The following table holds results for 9 crystals that contain sulfur, namely their density, band gap and volume per atom. These were computed with r2SCAN+D3(BJ) in GPAW.

```
crystal     structure  density (g/cm³)  band gap (eV)  volume per atom (Å³)
TaNbW2Se7S         Pm              8.1           0.00                  20.9
GaIn2S4          P3m1              4.3           0.00                  23.8
NbW2MoS8         Pmm2              6.2           0.00                  18.2
ReMoSe2S2       P-6m2              7.2           0.00                  19.3
HfPtSe3S         P3m1              7.8           0.53                  22.8
Mo2SeS3          P3m1              5.5           0.77                  18.5
ZrSn3S8         P-3m1              4.2           0.92                  22.9
ZrSn3Se4S4      P-3m1              5.0           0.98                  24.4
InPS4            I222              3.0           2.35                  25.3
```

In this table, a larger band gap mostly goes along with a lower density. GaIn2S4 and HfPtSe3S are one counterexample. The band gap of HfPtSe3S (0.53 eV) is larger than that of GaIn2S4 (0.00 eV), but the density of HfPtSe3S (7.8 g/cm³) is higher than that of GaIn2S4 (4.3 g/cm³).